The table reports work function and energy above the bulk for 6 sheets that contain tungsten. These values were not measured but calculated, with rVV10 in the unnamed plane-wave code.

| crystal | form | work function (eV) | energy above the bulk (J/m²) |
|---|---|---|---|
| Zr2TiWTe8 | 2 layers | 4.878 | 0.48 |
| ReWTeS3 | 2 layers | 4.059 | 0.49 |
| NbWTe4 | single layer | 5.067 | 0.50 |
| TaWMoS6 | 2 layers | 5.899 | 0.50 |
| NbW2S6 | 2 layers | 5.934 | 0.51 |
| Nb2W2MoS10 | 2 layers | 6.008 | 0.51 |

In most cases, the energy above the bulk is higher where the work function is larger. The tendency does not hold for Zr2TiWTe8 and ReWTeS3. With a work function of 4.878 eV, Zr2TiWTe8 exceeds ReWTeS3 (4.059 eV), but its energy above the bulk, 0.48 J/m², is lower than that of ReWTeS3, 0.49 J/m². A mean energy above the bulk of 0.51 J/m² is obtained for the 3 crystals that contain niobium, and one of 0.49 J/m² for the rest.